Calculated distance to the site's neighbours, gap between filled and empty levels, substitution energy and change in volume per atom of point defects in crystals that contain magnesium

Listed below are 10 point defects in crystals that contain magnesium with their distance to the site's neighbours, gap between filled and empty levels, substitution energy and change in volume per atom. The values were calculated in the unnamed code at the r2SCAN level.

| crystal | crystal structure | defect | mean distance to neighbours (Å) | gap between filled and empty levels (eV) | substitution energy (eV) | change in volume (%) |
|---|---|---|---|---|---|---|
| MgSe | zinc blende | Ca-doped, cell of 54 atoms | 2.78 | 3.31 | -0.837 | 1.151 |
| MgO2 | Pa-3 | Bi-doped, cell of 48 atoms | 2.34 | 1.69 | 5.322 | 3.948 |
| Mg2Si2AsP3 | C2 | Sb-doped, cell of 64 atoms | 2.64 | 1.51 | 0.929 | 0.793 |
| Mg3Nb6O11 | P-3m1 | Mo-doped, cell of 40 atoms | 2.14 | 0.20 | 1.480 | -0.461 |
| MgZnSe2 | P3m1 | Al-doped, cell of 36 atoms | 2.47 | 0.00 | 1.200 | 1.070 |
| MgZn7O8 | P3m1 | F-doped, cell of 48 atoms | 2.17 | 0.00 | 0.399 | 1.337 |
| KMgP | Cmme | Ba-doped, −4.5% biaxial strain in the (110) plane, cell of 24 atoms | 3.51 | 0.00 | 0.562 | 0.325 |
| MgWO4 | P2/c | Ag-doped, cell of 24 atoms | 2.22 | 0.00 | 6.901 | 3.514 |
| MgZnSi2N4 | P2_1 | O-doped, cell of 32 atoms | 1.71 | 0.00 | 0.271 | 1.596 |
| MgCu2SiS4 | Pmn2_1 | B-doped, cell of 32 atoms | 1.95 | 0.00 | 1.357 | -2.277 |

The change in volume per atom ranged from -2.277 % for B-doped MgCu2SiS4 to 3.948 % for Bi-doped MgO2. The gap between filled and empty levels and the change in volume per atom appeared unrelated across the table.

The defects were neutral, and their energies were for atoms exchanged with the pure elements.